# Work function, mean nearest-neighbour distance and surface energy across films that contain antimony

Calculations with PBEsol in Quantum ESPRESSO gave the work function, mean nearest-neighbour distance and surface energy listed here. The table holds 12 films that contain antimony.

```
crystal         crystal structure    film  work function (eV)  mean nearest-neighbour distance (Å)  surface energy (J/m²)
Mg4InSb(11-20)               R-3m   7.1 Å                3.88                                 2.88                   0.63
CaHgSb(10-10)               P-62m   6.9 Å                3.92                                 3.07                   0.53
Rb2SbBr6(111)               Fm-3m   6.1 Å                5.40                                 2.87                   0.06
NbGeSb(100)                P4/nmm   7.4 Å                4.39                                 2.70                   1.67
NiCuSb2(11-20)              P-3m1   8.1 Å                4.58                                 2.50                   0.95
ZnSnSb2(001)                P-4m2  14.1 Å                4.60                                 2.87                   0.21
GaNi2Sb(100)               Pmn2_1   7.3 Å                4.58                                 2.41                   1.35
NiSb(11-20)             NiAs type   3.9 Å                4.34                                 2.47                   0.93
In2Au3Sb(010)                C2/m  10.5 Å                4.27                                 2.83                   0.38
InPt4Sb(010)                 C2/m   4.0 Å                4.88                                 2.55                   1.56
B3Sb2As(100)                 Imm2   5.4 Å                5.19                                 2.10                   1.40
PdSb2(001)                   Pa-3   6.5 Å                4.57                                 2.57                   0.75
```

- There is a tendency here. A larger mean nearest-neighbour distance mostly means a lower surface energy.
- Compare NbGeSb(100) with NiSb(11-20). NbGeSb(100) has the larger mean nearest-neighbour distance: 2.70 Å against 2.47 Å. Its surface energy is higher, though: 1.67 J/m² against 0.93 J/m².
- A further exception is CaHgSb(10-10) compared with Rb2SbBr6(111). CaHgSb(10-10) has a larger mean nearest-neighbour distance (3.07 Å vs. 2.87 Å), but its surface energy is higher (0.53 J/m² vs. 0.06 J/m²).
- The largest mean nearest-neighbour distance in the table belongs to CaHgSb(10-10). The smallest belongs to B3Sb2As(100).